## Crystals that contain germanium, effective electron mass and band gap

I calculated the effective electron mass and band gap of 8 crystals that contain germanium with GLLB-SC, using GPAW 26.7.0, and collected the results in the table below. The structures used here had already been relaxed with HSE06.

```
crystal	electron mass (mₑ)	band gap (eV)
Si3Ge3N8 (C2)	0.36	4.9
Si3GeC2 (Cmc2_1)	0.32	2.0
SiGe2Sn3N8 (Cm)	0.18	1.8
Si3Ge3N8 (R3)	0.35	5.0
Ge3Sn3N8 (Imm2)	0.15	1.5
Si2GeSn3N8 (Cm)	0.25	2.5
Ge2Bi2Te5 (Cm)	0.11	0.6
SiGeO4 (I-4)	0.62	8.5
```

In this table SiGeO4 reaches the largest effective electron mass, 0.62 mₑ, while Ge2Bi2Te5 has the smallest effective electron mass, 0.11 mₑ. Most crystals with a larger effective electron mass also come out with a larger band gap. This does not hold for Si3Ge3N8 (C2) and Si3Ge3N8 (R3): Si3Ge3N8 (C2) has the larger effective electron mass of the two, 0.36 mₑ against 0.35 mₑ, and still the smaller band gap, 4.9 eV against 5.0 eV. The mean effective electron mass comes to 0.19 mₑ over the 3 crystals that contain tin, and to 0.35 mₑ over all others.